### Crystals that contain sulfur and their effective hole mass, minimum direct gap and effective electron mass

I ran optB88-vdW calculations in CP2K for 11 crystals that contain sulfur. The table gives their effective hole mass, minimum direct gap and effective electron mass. The geometries come from an earlier relaxation with PBE+D3(BJ). That is not the method behind the values here.

| crystal | structure | hole mass (mₑ) | minimum direct gap (eV) | electron mass (mₑ) |
|---|---|---|---|---|
| Al4SeS3 | P3m1 | 0.556 | 2.468 | 0.51 |
| WMo3S8 | P-6m2 | 0.724 | 1.578 | 0.61 |
| WMoS4 | Pmma | 0.685 | 1.465 | 0.60 |
| Hf2Se3S | P3m1 | 0.267 | 1.291 | 0.47 |
| Mo4SeS7 | P3m1 | 0.963 | 1.216 | 0.66 |
| W4Te3S5 | Cm | 0.862 | 1.004 | 0.53 |
| Mo4Se7S | P3m1 | 1.077 | 0.968 | 0.61 |
| HfPtS4 | P2/m | 0.588 | 0.949 | 0.41 |
| In6TeSe4S | Cm | 0.259 | 0.738 | 0.19 |
| In4SeS3 | P3m1 | 0.193 | 0.554 | 0.11 |
| Hf2TiS6 | P-3m1 | 0.595 | 0.418 | 0.83 |

Crystals with a larger effective electron mass mostly have a larger effective hole mass as well. It is a tendency, not a strict rule. Hf2TiS6 and W4Te3S5 go against this. Hf2TiS6 has the larger effective electron mass, 0.83 mₑ against 0.53 mₑ. Yet its effective hole mass is smaller, 0.595 mₑ against 0.862 mₑ.